## Band gap, electron affinity, surface energy and ionisation energy of films that contain antimony

To get a feel for how such data can be read, we start from a table of 6 films that contain antimony. Their band gap, electron affinity, surface energy and ionisation energy were calculated with PBE in GPAW with local orbitals.

```
crystal          crystal structure    film  band gap (eV)  electron affinity (eV)  surface energy (J/m²)  ionisation energy (eV)
ZnSnSb2(110)                 I-42d   9.0 Å           0.16                   4.262                   0.49                   4.423
BiSb(010)                   P2_1/m  11.2 Å           0.19                   4.077                   0.41                   4.267
Ga5Sb4As(100)                 Imm2   6.5 Å           0.22                   4.328                   0.51                   4.551
Ga5Sb2As3(100)                  C2   9.4 Å           0.87                   3.554                   0.70                   4.421
Al2SbP(11-20)                  R3m   4.1 Å           1.88                   3.462                   0.50                   5.341
PbSbAsO6(11-20)               P312   5.2 Å           2.65                   3.756                   0.69                   6.402
```

If we sort the table by band gap, PbSbAsO6(11-20) comes out on top with 2.65 eV, and ZnSnSb2(110) sits at the bottom with 0.16 eV. There is a clear trend between the band gap and the ionisation energy. On the whole, the crystals with a larger band gap also show a higher ionisation energy. The comparison of BiSb(010) with ZnSnSb2(110) goes against the trend. Although BiSb(010) has the larger band gap of the two, 0.19 eV rather than 0.16 eV, its ionisation energy is lower: 4.267 eV against 4.423 eV.